### Table of band gap and ionisation energy for films that contain magnesium

Calculations with PBEsol in CP2K 2026.2 provide the band gap and ionisation energy of 12 films that contain magnesium, which are given in the table below.

```json
[
  {"crystal": "MgF2(001)", "crystal structure": "rutile", "film": "7.6 Å", "band gap (eV)": 5.8, "ionisation energy (eV)": 7.66},
  {"crystal": "MgWO4(001)", "crystal structure": "P2/c", "film": "4.9 Å", "band gap (eV)": 4.4, "ionisation energy (eV)": 7.86},
  {"crystal": "La2MgHfO6(11-20)", "crystal structure": "–", "film": "11 Å, O at the surface", "band gap (eV)": 3.9, "ionisation energy (eV)": 5.88},
  {"crystal": "MgZn3Se2S2(11-20)", "crystal structure": "P3m1", "film": "3.9 Å", "band gap (eV)": 3.0, "ionisation energy (eV)": 6.33},
  {"crystal": "Mg5ZnO6(100)", "crystal structure": "C2/m", "film": "6.3 Å", "band gap (eV)": 3.0, "ionisation energy (eV)": 4.95},
  {"crystal": "La2MgHfSeO5(11-20)", "crystal structure": "–", "film": "11 Å, Se at the surface", "band gap (eV)": 2.7, "ionisation energy (eV)": 6.87},
  {"crystal": "MgGeO3(11-20)", "crystal structure": "R-3", "film": "5.0 Å", "band gap (eV)": 2.6, "ionisation energy (eV)": 7.10},
  {"crystal": "MgZnTe2(11-20)", "crystal structure": "R3m", "film": "6.6 Å", "band gap (eV)": 1.7, "ionisation energy (eV)": 5.36},
  {"crystal": "MgO2(11-20)", "crystal structure": "R-3m", "film": "4.8 Å", "band gap (eV)": 1.7, "ionisation energy (eV)": 4.29},
  {"crystal": "MgAlInO4(11-20)", "crystal structure": "R3m", "film": "4.9 Å", "band gap (eV)": 1.7, "ionisation energy (eV)": 5.63},
  {"crystal": "Mg2Zn3SnO6(10-10)", "crystal structure": "–", "film": "10 Å, Sn at the surface", "band gap (eV)": 1.0, "ionisation energy (eV)": 5.29},
  {"crystal": "Mg4ZnO5(100)", "crystal structure": "C2/m", "film": "4.3 Å", "band gap (eV)": 0.4, "ionisation energy (eV)": 4.54}
]
```

The largest band gap is found for MgF2(001) and the smallest for Mg4ZnO5(100). In general, a larger band gap goes together with a higher ionisation energy.

Not every pair follows this pattern. For La2MgHfO6(11-20) the band gap is 3.9 eV and for MgGeO3(11-20) it is 2.6 eV, so La2MgHfO6(11-20) has the larger band gap, yet the ionisation energy of La2MgHfO6(11-20), 5.88 eV, is lower than the 7.10 eV of MgGeO3(11-20). Likewise, Mg5ZnO6(100) has a larger band gap than MgAlInO4(11-20), 3.0 eV as opposed to 1.7 eV, but its ionisation energy of 4.95 eV is lower than that of MgAlInO4(11-20), which is 5.63 eV. Separating the 5 crystals that contain zinc from the others gives mean band gaps of 1.8 eV and 3.3 eV, respectively.